We consider 8 point defects in crystals that contain zinc. Their substitution energy, change in volume per atom and distance to the site's neighbours were computed in UPET at the PET-OMat-S level and are listed below.

```
crystal     crystal structure                                                              defect  substitution energy (eV)  change in volume (%)  mean distance to neighbours (Å)
Zn3CdO4                  P3m1                                          Ga-doped, cell of 32 atoms                    −0.493                 0.329                           1.9200
HfZn2SnO6                  R3                                          Ga-doped, cell of 40 atoms                    −0.178                −0.371                           1.9411
Zn2SiSnO6                  R3                                          Ag-doped, cell of 40 atoms                     3.373                 2.765                           2.1888
Mg4ZnO5                  Immm                                          In-doped, cell of 50 atoms                     1.956                 2.276                           2.2100
MgZnSn2O6                  R3                                          Bi-doped, cell of 40 atoms                     2.640                 1.693                           2.2548
TiZnO3                    R-3                                          Hg-doped, cell of 40 atoms                     2.996                 2.422                           2.3523
ZnCuS2                   P3m1  Sb-doped, +2% biaxial strain in the (0001) plane, cell of 36 atoms                    −0.283                 0.928                           2.4758
MgZnCd3Te5                R3m                                          Cl-doped, cell of 30 atoms                    −0.554                 0.265                           2.9830
```

The substitution energy spans a range from −0.554 eV for Cl-doped MgZnCd3Te5 to 3.373 eV for Ag-doped Zn2SiSnO6. On the whole, the substitution energy is higher where the change in volume per atom is larger. This is a tendency, not a law. Not every pair follows this. Ga-doped Zn3CdO4 has a change in volume per atom of 0.329 %, and Ga-doped HfZn2SnO6 one of −0.371 %. The substitution energy of Ga-doped Zn3CdO4 is lower, however, at −0.493 eV compared with −0.178 eV.